Longitudinal speed of sound, maximum zone-centre phonon frequency without LO shift and bulk modulus for a set of crystals that contain magnesium

The table below gives the longitudinal speed of sound, maximum zone-centre phonon frequency without LO shift and bulk modulus of 9 crystals that contain magnesium, calculated with rigid-ion Morse in LAMMPS 22 Jul 2025.

| crystal | structure | longitudinal speed of sound (km/s) | max. phonon at Γ, no LO shift (cm⁻¹) | bulk modulus (GPa) |
|---|---|---|---|---|
| Mg4Zn3O7 | R3m | 7.85 | 721.82 | 177.2 |
| Mg6ZnO7 | C2/m | 8.71 | 688.35 | 171.1 |
| MgZnSn2O6 | Pmc2_1 | 6.54 | 785.38 | 147.5 |
| MgZnO2 | P4/mmm | 7.67 | 661.38 | 178.0 |
| MgZn5O6 | R3 | 6.07 | 652.47 | 144.8 |
| MgGeO3 | R32 | 8.14 | 847.12 | 197.2 |
| MgZnO2 | P3m1 | 6.48 | 637.16 | 133.5 |
| MgGeO3 | Pnma | 8.69 | 914.17 | 219.3 |
| Mg4ZrGeO8 | C2/m | 7.62 | 860.82 | 150.7 |

The highest longitudinal speed of sound belongs to Mg6ZnO7 (8.71 km/s), and the lowest longitudinal speed of sound to MgZn5O6 (6.07 km/s). Crystals with a higher bulk modulus tend, on the whole, to have a higher longitudinal speed of sound as well. This does not hold for MgZnO2 (P4/mmm) and Mg6ZnO7. The bulk modulus of MgZnO2 (P4/mmm) is higher, at 178.0 GPa against 171.1 GPa, but its longitudinal speed of sound is lower, at 7.67 km/s against 8.71 km/s. The mean longitudinal speed of sound is 8.15 km/s for the 3 crystals that contain germanium, against 7.22 km/s for the rest.